Each row holds one of 7 point defects in crystals that contain sulfur, with its maximum atomic spin moment, maximum gap near the Fermi level and change in volume per atom as calculated by rVV10 in the unnamed code.

| crystal | crystal structure | defect | max. spin moment of an atom (μB) | max. gap near the Fermi level (eV) | change in volume (%) |
|---|---|---|---|---|---|
| GeS2 | P4_2/nmc | In-doped, cell of 54 atoms | 0.05 | 0.69 | 1.08 |
| GaS | R-3m | Ge-doped, cell of 28 atoms | 0.12 | 0.50 | 1.21 |
| SnS2 | CdI2 type | Ag-doped, cell of 27 atoms | 0.16 | 0.45 | -1.99 |
| SiS2 | P2_1/c | 12.5% In | 0.22 | 2.41 | 1.99 |
| Sb2S3 | Pnma | Pd-doped, cell of 40 atoms | 0.34 | 0.39 | -0.76 |
| ZrS3 | P2_1/m | 12.5% V, +2% biaxial strain in the (001) plane | 1.03 | 0.83 | -0.59 |
| HfS2 | CdI2 type | Re-doped, cell of 27 atoms | 1.75 | 0.39 | -1.62 |

A larger change in volume per atom generally goes with a larger maximum gap near the Fermi level in this table. Compare Ge-doped GaS with ZrS3 with 12.5% V: Ge-doped GaS has a larger change in volume per atom (1.21 % against -0.59 %), and still its maximum gap near the Fermi level is smaller (0.50 eV against 0.83 eV). The change in volume per atom ranges from -1.99 % for Ag-doped SnS2 to 1.99 % for SiS2 with 12.5% In.